The table below lists the density and volume per atom of 9 crystals that contain boron, calculated with PBEsol in Quantum ESPRESSO. The mean atomic mass column needs no calculation, since it is fixed by the formula of each crystal.

```
crystal	mean atomic mass (u)	density (g/cm³)	volume per atom (Å³)
InBBi2 (R3m)	136	8.5	26.529
VCrB4 (Immm)	24	5.4	7.498
BaSrLa2Cu2B2O10 (P4)	45	6.0	12.511
Ga2BSb2As (I-4m2)	78	6.9	18.893
Na3BS3 (C2/c)	25	2.1	20.355
ZrHf2B6 (R-3m)	57	9.6	9.862
Ti3SiB2 (P6_3/mmc)	32	4.2	12.785
B2TeC (I-42d)	40	5.9	11.341
GaIn2B5N8 (Pm)	29	5.2	9.226
```

Na3BS3 and ZrHf2B6 mark the lower and upper limits of the density, with 2.1 g/cm³ and 9.6 g/cm³ respectively. Crystals with a higher density tend to have a higher mean atomic mass as well, though not without exceptions.

The trend has exceptions. VCrB4 has a higher density than Ti3SiB2 (5.4 g/cm³ against 4.2 g/cm³), yet its mean atomic mass, 24 u, is lower than that of Ti3SiB2, 32 u. The heavier atoms of Ti3SiB2 are more than offset by the space they occupy. With a volume per atom of 12.785 Å³, against 7.498 Å³ for VCrB4, Ti3SiB2 ends up the less dense of the two.